The band gaps of 6 crystals that contain iodine were computed with Quantum ESPRESSO, using rVV10, and are shown in the following table. All structures come from a preceding relaxation carried out with PBEsol. The mean atomic mass is given by the formula of each crystal and was not computed.

```
crystal          mean atomic mass (u)  band gap (eV)
AuTe2I (Pmma)                   144.8           0.00
Zn2PI (R3m)                      72.2           0.77
AuPTeI (Pmc2_1)                 120.6           0.00
MgZnPI (Pm)                      61.9           0.70
AuP2I (Pmma)                     96.5           0.00
Mg2PI (R3m)                      51.6           1.01
```

- As a rule, the mean atomic mass is lower where the band gap is larger, though the rule is not strict.
- One exception is Zn2PI. Its band gap is larger than that of MgZnPI (0.77 eV against 0.70 eV), and still its mean atomic mass, at 72.2 u, is higher than that of MgZnPI, at 61.9 u.
- The 3 crystals that contain gold have a mean band gap of 0.00 eV. For the others, the mean is 0.83 eV.